Computed density and mean nearest-neighbour distance, crystals of two elements

For 10 crystals of two elements, density and mean nearest-neighbour distance were calculated with OFR2, using VASP. The results are collected below. Unlike the other values, the mean atomic mass comes directly from the formula.

| crystal | structure | density (g/cm³) | mean atomic mass (u) | mean nearest-neighbour distance (Å) |
|---|---|---|---|---|
| IrMo7 | Pm-3 | 11.645 | 107.98 | 2.559 |
| ScN | WC type | 4.226 | 29.48 | 2.269 |
| Ta7Ir | Pm-3 | 17.377 | 182.36 | 2.650 |
| IrO2 | rutile | 11.605 | 74.74 | 1.964 |
| Nb3Si | Pm-3n | 7.820 | 76.70 | 2.610 |
| Nb3Au2 | I4/mmm | 12.879 | 134.53 | 2.827 |
| PtSi2 | fluorite | 8.730 | 83.75 | 2.494 |
| InAu | CsCl type | 12.775 | 155.89 | 2.975 |
| CuAu | CsCl type | 15.174 | 130.26 | 2.646 |
| MnFe | CsCl type | 8.540 | 55.39 | 2.410 |

Ta7Ir and ScN mark the two ends of the range in density, with 17.377 g/cm³ and 4.226 g/cm³. Crystals with higher densities mostly have higher mean atomic masses as well. CuAu and InAu go against this. CuAu has the higher density (15.174 g/cm³ against 12.775 g/cm³), yet its mean atomic mass, 130.26 u, is lower than that of InAu, 155.89 u. Although the atoms of InAu are heavier than those of CuAu, InAu is less dense. The reason is its larger volume per atom, 20.3 Å³ compared with 14.3 Å³. Density is mean atomic mass divided by volume per atom, so the extra volume outweighs the extra mass.